**Values of degree of spin polarisation near the Fermi level and maximum atomic spin moment in crystals of space group Cmcm**

For 7 crystals of space group Cmcm, the degree of spin polarisation near the Fermi level and maximum atomic spin moment were calculated with PBEsol in SIESTA 5.4.2 and are given below.

| crystal | degree of spin polarisation (%) | max. spin moment of an atom (μB) |
|---|---|---|
| NaCoF3 | 100.00 | 2.66 |
| NaFeF3 | 100.00 | 3.66 |
| BaCoSeO | 71.65 | 2.29 |
| Fe2CoNi | 64.30 | 2.64 |
| SrNiO2 | 44.58 | 0.41 |
| BaMoO3 | 13.96 | 1.01 |
| YMn2GeC | 0.86 | 1.44 |

The maximum atomic spin moment follows the degree of spin polarisation near the Fermi level in most cases: a higher degree of spin polarisation near the Fermi level, a larger maximum atomic spin moment. The trend does not hold for SrNiO2 compared with YMn2GeC. With a degree of spin polarisation near the Fermi level of 44.58 % against 0.86 %, SrNiO2 still has the smaller maximum atomic spin moment, 0.41 μB against 1.44 μB. The largest maximum atomic spin moment belongs to NaFeF3 and the smallest maximum atomic spin moment to SrNiO2.